This table records the density and volume per atom calculated for 8 crystals of four elements. SevenNet was used with SevenNet-l3i5 throughout. Unlike the other columns, the mean atomic mass followed directly from the chemical formula.

```json
[
  {"crystal": "BaZr2PbO6", "structure": "P4/mmm", "density (g/cm³)": 6.81, "mean atomic mass (u)": 62, "volume per atom (Å³)": 15.2},
  {"crystal": "Mg2SiGeO6", "structure": "Cc", "density (g/cm³)": 3.47, "mean atomic mass (u)": 25, "volume per atom (Å³)": 11.7},
  {"crystal": "VMo2Si2N5", "structure": "R3m", "density (g/cm³)": 6.87, "mean atomic mass (u)": 37, "volume per atom (Å³)": 8.9},
  {"crystal": "TiCo2NiSi2", "structure": "Pmn2_1", "density (g/cm³)": 6.48, "mean atomic mass (u)": 47, "volume per atom (Å³)": 12.0},
  {"crystal": "Cu3Bi2PS6", "structure": "P-3m1", "density (g/cm³)": 6.28, "mean atomic mass (u)": 69, "volume per atom (Å³)": 18.3},
  {"crystal": "Pd4Pt2Si2Ge", "structure": "Amm2", "density (g/cm³)": 11.59, "mean atomic mass (u)": 105, "volume per atom (Å³)": 15.0},
  {"crystal": "Al4GaIn3O12", "structure": "R3", "density (g/cm³)": 5.76, "mean atomic mass (u)": 36, "volume per atom (Å³)": 10.3},
  {"crystal": "Ga4In2As5P", "structure": "Pm", "density (g/cm³)": 5.04, "mean atomic mass (u)": 76, "volume per atom (Å³)": 25.1}
]
```

The volume per atom ranged from 8.9 Å³ for VMo2Si2N5 to 25.1 Å³ for Ga4In2As5P. The volume per atom tended to follow the mean atomic mass. Crystals whose mean atomic mass was higher generally showed a larger volume per atom. VMo2Si2N5 and Mg2SiGeO6 went against this. With a mean atomic mass of 37 u, VMo2Si2N5 exceeded Mg2SiGeO6, at 25 u, yet the volume per atom of VMo2Si2N5 was 8.9 Å³ and thus smaller than the 11.7 Å³ of Mg2SiGeO6. A further exception was found for Pd4Pt2Si2Ge and Cu3Bi2PS6: Pd4Pt2Si2Ge had the higher mean atomic mass (105 u against 69 u), yet its volume per atom was smaller than that of Cu3Bi2PS6 (15.0 Å³ against 18.3 Å³). Of the crystals in the table, 4 contain silicon. Their volume per atom averaged 11.9 Å³, whereas the others averaged 17.2 Å³.